Calculations with PET-OMat-S in UPET 0.3.1 give the elastic constant C11, maximum zone-centre phonon frequency without LO shift and elastic constant C12 of the 13 crystals of three elements listed in the table below. The mean atomic mass needs no calculation of this kind, since the formula determines it.

\begin{tabular}{lrrrr}
\hline
crystal & C11 (GPa) & mean atomic mass (u) & max. phonon at Γ, no LO shift (cm⁻¹) & C12 (GPa) \\
\hline
ScBN2 (R-3m) & 241.76 & 20.9 & 736.3 & 343 \\
Mg3Zn2O5 (R-3m) & 288.94 & 28.4 & 638.5 & 92 \\
Mg3ZnN (Pm-3m) & 127.18 & 30.5 & 488.0 & 47 \\
ZrCo3P2 (P6/mmm) & 305.35 & 55.0 & 409.8 & 122 \\
TaAlN2 (P-6) & 370.02 & 59.0 & 681.6 & 205 \\
Ti3Al2Mo3 (R32) & 229.37 & 60.7 & 311.4 & 106 \\
HfAl3Co4 (Im-3m) & 210.24 & 61.9 & 346.3 & 144 \\
Ni2Cu2Ir (I4/mmm) & 293.31 & 87.3 & 268.6 & 148 \\
In2Ni2Pd (P3m1) & 148.35 & 90.7 & 245.8 & 104 \\
NaNi4Sb12 (Im-3) & 131.10 & 101.1 & 200.5 & 47 \\
Ni2PdPt (P4mm) & 306.96 & 104.7 & 254.6 & 136 \\
MgHgTe2 (I-42d) & 43.44 & 120.0 & 243.0 & 30 \\
AlInPt5 (P4/mmm) & 222.57 & 159.6 & 356.8 & 152 \\
\hline
\end{tabular}

Of all the crystals in the table, ScBN2 has the highest elastic constant C12, 343 GPa, and MgHgTe2 the lowest, 30 GPa. A higher elastic constant C11 mostly goes together with a higher elastic constant C12 in this table, although some crystals depart from this. One departure from the rule is found in Mg3Zn2O5, whose elastic constant C11 of 288.94 GPa is higher than the 210.24 GPa of HfAl3Co4, while its elastic constant C12 of 92 GPa is lower than the 144 GPa of HfAl3Co4. It is useful to split the table. The 3 crystals that contain magnesium average 56 GPa in elastic constant C12, while the others average 151 GPa.